### Maximum gap near the Fermi level and outward shift of the neighbours of point defects in crystals that contain selenium

Calculations with rev-vdW-DF2 in VASP provided the maximum gap near the Fermi level and outward shift of the neighbours of the 17 point defects in crystals that contain selenium in the table.

| crystal | crystal structure | defect | max. gap near the Fermi level (eV) | mean outward shift of neighbours (Å) |
|---|---|---|---|---|
| WMoTe2Se2 | P3m1 | W-on-Se antisite (next to 3 W), cell of 24 atoms | 0.38 | −0.211 |
| WMoSe4 | P-6m2 | W-on-Se antisite (next to 3 Mo), cell of 24 atoms | 0.65 | −0.119 |
| SnSeS | P3m1 | S-on-Sn antisite (site 3 of 4), cell of 36 atoms | 0.50 | −0.114 |
| PtSnSe2S2 | P3m1 | Pt-on-Se antisite (site 1 of 2), cell of 24 atoms | 0.58 | −0.093 |
| Ge2SeS | Pmn2_1 | S-on-Se antisite, +2.4% biaxial strain in the (010) plane, cell of 32 atoms | 1.15 | −0.090 |
| CdPbSeS | R3m | S-on-Se antisite, cell of 28 atoms | 0.77 | −0.070 |
| WMoSe3S | P3m1 | Se vacancy (site 1 of 3), cell of 23 atoms | 0.28 | −0.050 |
| WMo3Se8 | Pmm2 | Se vacancy (site 2 of 4), cell of 23 atoms | 0.27 | −0.046 |
| MoTeSe | P-6m2 | Se-on-Te antisite, −0.75% biaxial strain in the (0001) plane, cell of 24 atoms | 0.45 | −0.033 |
| Sn2SeS3 | Cm | S-on-Se antisite (site 2 of 2), cell of 24 atoms | 0.96 | −0.020 |
| Mo4SeS7 | P3m1 | S vacancy (site 5 of 7), cell of 35 atoms | 0.27 | −0.006 |
| W3MoTeSe7 | P3m1 | Se vacancy (site 6 of 7), cell of 35 atoms | 0.32 | −0.006 |
| MoSeS | P-6m2 | Se-on-S antisite, +2% biaxial strain in the (0001) plane, cell of 24 atoms | 0.50 | 0.028 |
| PdPtSe2S2 | P2_1/c | Se-on-S antisite, cell of 24 atoms | 0.25 | 0.049 |
| Sn4SeS7 | P3m1 | S vacancy (site 2 of 7), cell of 35 atoms | 0.49 | 0.068 |
| WMo3Te2Se6 | P3m1 | Te-on-Se antisite (site 3 of 6), cell of 36 atoms | 0.60 | 0.082 |
| WTeSe | P-6m2 | Te-on-Se antisite (site 1 of 2), cell of 36 atoms | 0.54 | 0.097 |

The maximum gap near the Fermi level and the outward shift of the neighbours show no systematic relation here. The Te-on-Se antisite in WTeSe has the largest outward shift of the neighbours of all entries, 0.097 Å, while the W-on-Se antisite in WMoTe2Se2 has the smallest outward shift of the neighbours, −0.211 Å.